### Calculated minimum direct gaps for crystals that contain oxygen

Here are minimum direct gaps for 15 crystals that contain oxygen. None of these are measured. They were calculated with vdW-DF-cx in SIESTA 5.4.2. Geometry: relaxed with r2SCAN before the calculations shown here. Note on the mass column: it is taken from the formula, not from the calculations.

```
crystal	mean atomic mass (u)	minimum direct gap (eV)
ZnCdSn4O10 (Amm2)	50.8	0.910
GaAu2BiO4 (P-3m1)	92.1	1.364
SnO2 (P4_2/mnm)	50.2	0.716
Y4Zr3HfO14 (R-3m)	46.9	2.920
LiZr2AlO6 (Pmm2)	31.2	2.307
Sr2HfTiO6 (Amm2)	49.8	2.878
BaHf2PbO6 (Pmm2)	79.8	3.676
SrTi2PbO6 (P4/mmm)	48.7	2.029
La2Si2O7 (P2_1/m)	40.5	4.935
Zr3GeO8 (Pmmm)	39.5	1.061
NaZr2AlO6 (Pmm2)	32.8	2.344
TaVO5 (Cmcm)	44.6	1.034
ZnCdGe4O10 (Amm2)	39.3	1.822
BaHf2SnO6 (Pmm2)	70.9	3.219
Ba2TiSnO6 (P4/mmm)	53.7	2.105
```

La2Si2O7 has the largest minimum direct gap, at 4.935 eV. SnO2 has the smallest, at 0.716 eV. Is minimum direct gap related to mean atomic mass in this table? Not in any clear way. Split the table in two. The 4 crystals that contain hafnium have a mean minimum direct gap of 3.173 eV. The rest have a mean of 1.875 eV. SnO2 and Sr2HfTiO6 have nearly the same mean atomic mass: 50.2 u and 49.8 u. Their minimum direct gap differs clearly: 0.716 eV against 2.878 eV.